Below, 9 crystals of the Cu3Au type that contain zinc are compared by their lattice parameter a, elastic constant C11, Poisson's ratio and elastic constant C44. Every entry is a calculated result, obtained with PBEsol in VASP 6.6.1.

```
crystal  a (Å)  C11 (GPa)  Poisson's ratio  C44 (GPa)
MnZn3    3.736        155           0.2567      81.67
ZnAg3    3.999        139           0.3673      53.18
NbZn3    3.878        219           0.2571     100.96
NaZn3    4.078         61           0.3220      23.32
HfZn3    3.974        146           0.3142      81.95
Sc3Zn    4.335        104           0.2544      43.86
ZnPt3    3.875        318           0.3497     112.27
Zn3Sn    4.115         99           0.4419       3.48
TaZn3    3.870        225           0.2671     103.37
```

The elastic constant C44 ranges from 3.48 GPa for Zn3Sn to 112.27 GPa for ZnPt3. In general, the elastic constant C11 rises with the elastic constant C44, though not in every case. The tendency does not hold for NaZn3 and Zn3Sn. Of the two, NaZn3 has the higher elastic constant C44, at 23.32 GPa compared with 3.48 GPa. Its elastic constant C11, however, is lower: 61 GPa compared with 99 GPa.